# Overview of tin-doped crystals with calculated distance to the site's neighbours and change in volume per atom

We calculate the distance to the site's neighbours and change in volume per atom of 6 tin-doped crystals with GAM, using VASP, and collect the values in the table below.

<table>
<tr><th>crystal</th><th>crystal structure</th><th>defect</th><th>mean distance to neighbours (Å)</th><th>change in volume (%)</th></tr>
<tr><td>LaTaO4</td><td>Cmc2_1</td><td>Sn-doped, cell of 24 atoms</td><td>2.081</td><td>0.336</td></tr>
<tr><td>ZnP2</td><td>Pna2_1</td><td>Sn-doped, cell of 24 atoms</td><td>2.594</td><td>3.427</td></tr>
<tr><td>Al4In4AsP7</td><td>P2</td><td>Sn-doped, cell of 32 atoms</td><td>2.725</td><td>2.773</td></tr>
<tr><td>Al2Pt</td><td>antifluorite</td><td>Sn-doped, cell of 48 atoms</td><td>2.787</td><td>1.429</td></tr>
<tr><td>Al10WMo</td><td>P312</td><td>Sn-doped, cell of 36 atoms</td><td>2.823</td><td>1.521</td></tr>
<tr><td>InP</td><td>rock salt</td><td>Sn-doped, cell of 54 atoms</td><td>3.086</td><td>1.868</td></tr>
</table>

The distance to the site's neighbours ranges from 2.081 Å for Sn-doped LaTaO4 to 3.086 Å for Sn-doped InP. In this table, the distance to the site's neighbours and the change in volume per atom show no clear relation.